C-axis thermal expansion coefficient at 300 K, density and maximum zone-centre phonon frequency without LO shift of crystals of three elements

Calculated c-axis thermal expansion coefficient at 300 K, density and maximum zone-centre phonon frequency without LO shift of 15 crystals of three elements (PET-OMAD-S, UPET 0.3.1).

| crystal | structure | c-axis thermal expansion coefficient at 300 K (×10⁻⁶/K) | density (g/cm³) | max. phonon at Γ, no LO shift (cm⁻¹) |
|---|---|---|---|---|
| BaHI | P4/nmm | 44.1 | 5.3 | 784.9 |
| LiBeSb | P4/nmm | 38.9 | 4.4 | 488.5 |
| LiIO3 | P6_3 | 31.8 | 4.8 | 730.7 |
| BaICl | P4/nmm | 19.7 | 4.8 | 182.7 |
| K2PdC2 | P-3m1 | -9.0 | 3.0 | 1818.3 |
| LiTaO3 | R3c | -6.0 | 7.5 | 891.5 |
| Al4SbAs3 | P3m1 | 7.7 | 3.9 | 357.8 |
| TiNbC2 | P-6m2 | 5.0 | 5.5 | 618.1 |
| K3Cu3P2 | R-3m | 0.1 | 3.4 | 372.5 |
| LaAlSi | I4_1md | 3.7 | 4.8 | 411.6 |
| ZrHf2C3 | P-3m1 | 4.1 | 10.8 | 641.8 |
| Ta2NbN3 | P-6m2 | 4.5 | 12.9 | 604.0 |
| B2PN | P3m1 | 2.5 | 3.2 | 964.3 |
| LiHF2 | R-3m | 12.5 | 2.3 | 1799.1 |
| MgPb2Se3 | P-3m1 | -70.0 | 7.3 | 225.8 |

Across the table, c-axis thermal expansion coefficient at 300 K and maximum zone-centre phonon frequency without LO shift vary without a clear relation. For the 3 crystals that contain iodine, the c-axis thermal expansion coefficient at 300 K averages 31.9 ×10⁻⁶/K. The remaining crystals average -0.5 ×10⁻⁶/K. The c-axis thermal expansion coefficient at 300 K ranges from -70.0 ×10⁻⁶/K for MgPb2Se3 to 44.1 ×10⁻⁶/K for BaHI.